**Point defects in crystals that contain antimony, distance to the site's neighbours and change in volume per atom**

This entry collects 9 point defects in crystals that contain antimony. For each one I list the distance to the site's neighbours and change in volume per atom, calculated in the unnamed plane-wave code at the r2SCAN+rVV10 level.

```
crystal       crystal structure                      defect  mean distance to neighbours (Å)  change in volume (%)
NbGa2SbO8                    Cm  Sn-doped, cell of 48 atoms                             2.05                   2.3
GaSb                zinc blende  Be-doped, cell of 32 atoms                             2.46                  -1.8
Ti2GaPt2Sb                I-42d  Sc-doped, cell of 24 atoms                             2.91                   1.2
InSb                zinc blende  Se-doped, cell of 32 atoms                             2.78                   0.0
SnSb4Se7                  P-3m1  As-doped, cell of 48 atoms                             2.90                  -0.8
SrCaSb                   I4/mmm  Si-doped, cell of 30 atoms                             3.30                  -1.4
AlGa2InSbAs3                 Cm  Cd-doped, cell of 32 atoms                             2.62                  -0.4
CuSbS2                     Pnma  Hf-doped, cell of 32 atoms                             2.50                  -1.7
Sb                         R-3m  Ni-doped, cell of 32 atoms                             2.73                  -3.5
```

There is no clear trend linking the distance to the site's neighbours to the change in volume per atom across these rows. The distance to the site's neighbours of Si-doped SrCaSb, 3.30 Å, is the largest distance to the site's neighbours here, while that of Sn-doped NbGa2SbO8, 2.05 Å, is the smallest distance to the site's neighbours.